# Computed minimum direct gap, ionisation energy and electron affinity in a set of films that contain oxygen

Calculations with HSEsol in VASP 6.6.1 gave the minimum direct gap, ionisation energy and electron affinity of 6 films that contain oxygen, which are collected in the table. Structural relaxation had been carried out earlier with LDA, not with the method of these calculations.

| crystal | crystal structure | film | minimum direct gap (eV) | ionisation energy (eV) | electron affinity (eV) |
|---|---|---|---|---|---|
| Mg2CdO3(10-10) | P-3m1 | 10.6 Å | 0.5 | 4.215 | 3.766 |
| ScAlCu2O4(11-20) | P-3m1 | 7.5 Å | 3.1 | 4.952 | 1.929 |
| TaNO(001) | P2_1/c | 7.6 Å | 2.9 | 7.715 | 4.848 |
| Hf3TiO8(001) | Immm | 10.0 Å | 3.3 | 7.962 | 4.841 |
| HfTiO4(100) | I-4m2 | 3.9 Å | 5.8 | 8.337 | 2.898 |
| SiO2(001) | P4_12_12 | 8.6 Å | 5.5 | 9.184 | 3.692 |

The data show that a higher ionisation energy is usually found alongside a larger minimum direct gap. ScAlCu2O4(11-20) and TaNO(001) do not follow the tendency. The minimum direct gap is 3.1 eV for ScAlCu2O4(11-20) and 2.9 eV for TaNO(001), so larger for ScAlCu2O4(11-20), while the ionisation energy of ScAlCu2O4(11-20) (4.952 eV) is lower than that of TaNO(001) (7.715 eV). Of all entries, HfTiO4(100) has the largest minimum direct gap (5.8 eV) and Mg2CdO3(10-10) the smallest (0.5 eV).